### Results for crystals that contain zinc: density of states near the Fermi level and Drude plasma energy

This table gives the density of states near the Fermi level and Drude plasma energy for 10 crystals that contain zinc. The values come from calculations with PBEsol, done in GPAW.

```
crystal,structure,DOS within 0.2 eV of the Fermi level (states/eV per atom),Drude plasma energy (eV)
TiZn3,Fm-3m,0.5,3.788
YZn,CsCl type,1.2,4.158
NbZn3,Cu3Au type,0.3,4.599
TiZn3,Cu3Au type,0.8,4.874
LaZn,CsCl type,1.0,5.078
ZnNiCu2,P4/mmm,0.3,5.880
ZnCu2P2,I4/mmm,0.3,6.012
ZnInGe,half-Heusler,0.5,7.851
ZnAu,CsCl type,0.2,9.466
ZnCu,CsCl type,0.2,9.757
```

The Drude plasma energy is highest for ZnCu, with 9.757 eV. It is lowest for TiZn3 (Fm-3m), with 3.788 eV. Crystals with a higher density of states near the Fermi level mostly have a lower Drude plasma energy. There are exceptions. LaZn and TiZn3 (Fm-3m) go against this tendency. The density of states near the Fermi level of LaZn is higher, 1.0 states/eV per atom against 0.5 states/eV per atom. Yet its Drude plasma energy is higher, 5.078 eV against 3.788 eV.